Maximum shift of a host atom, density of states near the Fermi level, outward shift of the neighbours and defect formation energy for a set of zirconium vacancies

This section reports maximum shift of a host atom, density of states near the Fermi level, outward shift of the neighbours and defect formation energy of 7 zirconium vacancies, computed with PBE in VASP 6.6.1.

| crystal | crystal structure | defect | max. shift of a host atom (Å) | DOS within 0.4 eV of the Fermi level (states/eV per atom) | mean outward shift of neighbours (Å) | defect formation energy (eV) |
|---|---|---|---|---|---|---|
| ZrHf | WC type | Zr vacancy, cell of 35 atoms | 0.043 | 1.03 | -0.020 | 2.1 |
| ZrSi | Cmcm | Zr vacancy, cell of 23 atoms | 0.090 | 0.42 | -0.055 | 3.8 |
| ZrHfC2 | P4/mmm | Zr vacancy, cell of 31 atoms | 0.093 | 0.26 | 0.090 | 8.9 |
| Zr2CS | P6_3/mmc | Zr vacancy, cell of 31 atoms | 0.116 | 0.26 | 0.116 | 4.6 |
| ZrTiN2 | P4/mmm | Zr vacancy, cell of 31 atoms | 0.119 | 0.40 | 0.011 | 3.6 |
| ZrMoN2 | P-6m2 | Zr vacancy, cell of 31 atoms | 0.163 | 0.50 | -0.041 | 3.3 |
| Zr2CN | P-3m1 | Zr vacancy (next to 3 C and 3 N), cell of 35 atoms | 0.168 | 0.25 | 0.142 | 5.9 |

In this table the density of states near the Fermi level is highest for the Zr vacancy in ZrHf and lowest for the Zr vacancy in Zr2CN, with values of 1.03 states/eV per atom and 0.25 states/eV per atom. In general, the defect formation energy is lower where the density of states near the Fermi level is higher. The relation is a tendency, not a rule. The tendency does not hold for the Zr vacancy in ZrSi compared with the Zr vacancy in ZrTiN2. With a higher density of states near the Fermi level (0.42 states/eV per atom, against 0.40 states/eV per atom for the Zr vacancy in ZrTiN2), the Zr vacancy in ZrSi has a higher defect formation energy, 3.8 eV against 3.6 eV. Averaged over the 3 crystals that contain carbon, the density of states near the Fermi level is 0.26 states/eV per atom, against 0.59 states/eV per atom for the remaining crystals. Energies are for neutral defects, with the pure elements as the source and sink of exchanged atoms.